**Table of change in volume per atom, density of states near the Fermi level and distance to the site's neighbours for point defects in crystals that contain platinum**

The table lists 10 point defects in crystals that contain platinum together with their change in volume per atom, density of states near the Fermi level and distance to the site's neighbours, as calculated with PBEsol in VASP 6.6.1.

| crystal | crystal structure | defect | change in volume (%) | DOS within 0.4 eV of the Fermi level (states/eV per atom) | mean distance to neighbours (Å) |
|---|---|---|---|---|---|
| NiPt3Si4 | Pm | 12.5% As | 1.955 | 0.310 | 2.626 |
| CoPtO2 | R-3m | Ge-doped, cell of 28 atoms | 1.861 | 0.393 | 1.906 |
| Al2PtRu | Heusler | 25% Ga | 0.711 | 0.373 | 2.606 |
| AlPt | P2_13 | Au-doped, cell of 64 atoms | 0.266 | 0.162 | 2.662 |
| PdPtGe | P-62m | Al-doped, cell of 27 atoms | -0.210 | 0.266 | 2.605 |
| CoCu2Pt3 | P3m1 | 16.7% Ir | -0.725 | 0.842 | 2.668 |
| PdPtTe4 | P-3m1 | Se-doped, cell of 24 atoms | -1.053 | 0.435 | 2.589 |
| Co2Pt | CdI2 type | 11.1% Cu | -1.209 | 1.002 | 2.608 |
| Co2NiPt | P3m1 | 11.1% Fe | -1.298 | 0.980 | 2.578 |
| FeNiPt | P3m1 | 25% Ga | -1.399 | 0.965 | 2.635 |

Where the density of states near the Fermi level is higher, the change in volume per atom is usually smaller. Compare Ge-doped CoPtO2 with Al-doped PdPtGe. The density of states near the Fermi level is higher for Ge-doped CoPtO2 (0.393 states/eV per atom against 0.266 states/eV per atom), but the change in volume per atom of Ge-doped CoPtO2 is larger (1.861 % against -0.210 %). The density of states near the Fermi level ranges from 0.162 states/eV per atom for Au-doped AlPt up to 1.002 states/eV per atom for Co2Pt with 11.1% Cu. For the 4 crystals that contain cobalt, the density of states near the Fermi level comes to 0.804 states/eV per atom on average, against 0.418 states/eV per atom for the remaining ones.